### Crystals that contain sulfur: volume per atom, effective electron mass and shear modulus

Each of the 9 crystals that contain sulfur below appears with its volume per atom, effective electron mass and shear modulus, computed with PBEsol in VASP.

```
crystal            volume per atom (Å³)  electron mass (mₑ)  shear modulus (GPa)
K2Li2TeS (Imma)                   25.38                0.28                   14
K3SF (Pm-3m)                      24.96                0.32                   16
MgCdS2 (P3m1)                     23.69                0.19                   17
In4TeS3 (Pm)                      25.24                0.30                   20
Ca6Si2SO (C2/m)                   23.67                0.22                   23
TaCu3SeS3 (R3m)                   20.52                1.20                   27
Zn4TeSeS2 (P3m1)                  22.11                0.12                   29
Mg4Te3S (Pm-3m)                   23.86                0.23                   36
Zn3Al3AsP2S3 (Cm)                 20.24                0.19                   39
```

Of all entries, Zn3Al3AsP2S3 has the highest shear modulus (39 GPa) and K2Li2TeS the lowest (14 GPa). On the whole, the volume per atom runs against the shear modulus, with a higher shear modulus usually accompanied by a smaller volume per atom. Compared with Ca6Si2SO, Mg4Te3S has the higher shear modulus (36 GPa against 23 GPa), but its volume per atom, 23.86 Å³, is larger than the 23.67 Å³ of Ca6Si2SO.